Band gaps of crystals of three elements

In the table, 10 crystals of three elements are given with their band gaps, which were obtained from r2SCAN calculations in VASP. Prior to these calculations, the structures were relaxed with PBE. Unlike the other columns, the mean atomic mass follows directly from the formula.

| crystal | mean atomic mass (u) | band gap (eV) |
|---|---|---|
| CoPt3Si8 (Cmmm) | 72.4 | 0.000 |
| GePb8C (Imm2) | 174.2 | 0.000 |
| Ca3Br4F2 (I4/mmm) | 53.1 | 4.636 |
| Si5PbC6 (P31m) | 35.0 | 2.326 |
| HfTeO4 (Cmmm) | 61.7 | 1.562 |
| Pb5SeS4 (Immm) | 124.3 | 0.737 |
| NbMn2Al (Heusler) | 57.4 | 0.000 |
| Cu2BiSb (P-6m2) | 114.5 | 0.000 |
| KCdF3 (cubic perovskite) | 41.7 | 3.760 |
| NdFeSi (P4/nmm) | 76.1 | 0.000 |

A tendency can be seen for the band gap to be smaller in crystals whose mean atomic mass is higher. An exception is found for Pb5SeS4 and CoPt3Si8: the mean atomic mass of Pb5SeS4 is higher (124.3 u against 72.4 u), yet its band gap is larger (0.737 eV against 0.000 eV).